We calculated the mean nearest-neighbour distance, minimum direct gap and electron affinity of 10 films with (110) faces with PBEsol. The calculations were run in GPAW 26.7.0, and the results are collected in the table below.

\begin{tabular}{lrrrrr}
\hline
crystal & crystal structure & film & mean nearest-neighbour distance (Å) & minimum direct gap (eV) & electron affinity (eV) \\
\hline
CdSnAs2(110) & I-42d & 6.5 Å & 2.59 & 0.558 & 4.74 \\
GaAs(110) & zinc blende & 12.1 Å & 2.45 & 0.997 & 4.09 \\
AlP(110) & – & 10 Å, P at the surface & 2.34 & 1.241 & 4.81 \\
BAs(110) & zinc blende & 6.7 Å & 2.02 & 1.558 & 4.90 \\
ZnSe(110) & zinc blende & 10.0 Å & 2.40 & 1.787 & 3.87 \\
GeO2(110) & I-42d & 9.0 Å & 1.74 & 2.154 & 5.99 \\
CsBrF(110) & I4/mmm & 6.1 Å & 2.57 & 2.714 & 2.87 \\
Cs5Br2Cl3(110) & – & 14 Å, Br at the surface & 3.52 & 4.110 & 1.16 \\
CaSO4(110) & F-43m & 9.0 Å & 1.59 & 4.205 & 2.46 \\
RbKCl2(110) & – & 9 Å, Rb at the surface & 3.09 & 4.407 & 1.23 \\
\hline
\end{tabular}

- The largest minimum direct gap in the table belongs to RbKCl2(110) (4.407 eV). The smallest minimum direct gap belongs to CdSnAs2(110) (0.558 eV).
- As a rule, crystals with a larger minimum direct gap have a smaller electron affinity, though the tendency is not strict.
- One exception is GeO2(110). Its minimum direct gap is larger than that of GaAs(110) (2.154 eV against 0.997 eV), yet its electron affinity is larger (5.99 eV against 4.09 eV).
- Of the crystals listed, 3 contain arsenic. Their mean minimum direct gap is 1.038 eV, while that of the others is 2.945 eV.